### Films that contain lithium compared by electron affinity, mean nearest-neighbour distance, ionisation energy and minimum direct gap

Each row of the table belongs to one of 6 films that contain lithium and shows its electron affinity, mean nearest-neighbour distance, ionisation energy and minimum direct gap, as VASP calculates them with PBEsol.

```
crystal	crystal structure	film	electron affinity (eV)	mean nearest-neighbour distance (Å)	ionisation energy (eV)	minimum direct gap (eV)
LiBiTeSe(100)	Pmn2_1	4.4 Å	3.658	2.7512	4.88	1.2
LiInTe2(11-20)	P3m1	9.0 Å	4.452	2.7020	5.54	1.1
Li2S(110)	antifluorite	16.1 Å	2.010	2.4182	5.39	3.4
LiCuBr2(100)	Pmn2_1	4.0 Å	2.804	2.3639	5.37	2.6
LiInO2(11-20)	R-3m	7.9 Å	3.930	2.0318	5.37	1.6
LiNbO3(11-20)	R-3	10.4 Å	3.391	1.8932	7.10	3.8
```

The smallest mean nearest-neighbour distance belongs to LiNbO3(11-20) (1.8932 Å), the largest mean nearest-neighbour distance to LiBiTeSe(100) (2.7512 Å). The minimum direct gap and the mean nearest-neighbour distance tend to move in opposite directions: a larger minimum direct gap usually comes with a smaller mean nearest-neighbour distance. Li2S(110) runs against this tendency: its minimum direct gap is larger than that of LiInO2(11-20) (3.4 eV against 1.6 eV), yet its mean nearest-neighbour distance is larger (2.4182 Å against 2.0318 Å).